For 8 point defects in crystals that contain oxygen, the change in volume per atom and maximum gap near the Fermi level given here come from PBEsol calculations run in GPAW.

| crystal | crystal structure | defect | change in volume (%) | max. gap near the Fermi level (eV) |
|---|---|---|---|---|
| Ba2LaNbO6 | C2/m | 8.33% Cl | 5.63 | 3.2 |
| YVO4 | I4_1/amd | W-doped, cell of 36 atoms | 1.41 | 3.0 |
| CdAs2O6 | P-31m | Mo-doped, cell of 27 atoms | 2.01 | 1.9 |
| ZnO | rock salt | 6.25% H | 1.18 | 1.6 |
| Cu2O | Pn-3m | 12.5% N | -0.52 | 0.5 |
| WO3 | P4/nmm | 12.5% Ti | 0.11 | 1.0 |
| NbAlPb2O6 | P4/mmm | 8.33% F | 0.50 | 1.4 |
| AuBiO3 | Ama2 | 16.7% N | -0.73 | 0.4 |

Ba2LaNbO6 with 8.33% Cl has the largest change in volume per atom in the table (5.63 %), and AuBiO3 with 16.7% N has the smallest change in volume per atom (-0.73 %). As a rule, though not strictly, changes in volume per atom and maximum gaps near the Fermi level rise together in this table. The tendency does not hold for Mo-doped CdAs2O6 and W-doped YVO4. With a larger change in volume per atom (2.01 % against 1.41 %), Mo-doped CdAs2O6 still has a smaller maximum gap near the Fermi level (1.9 eV against 3.0 eV).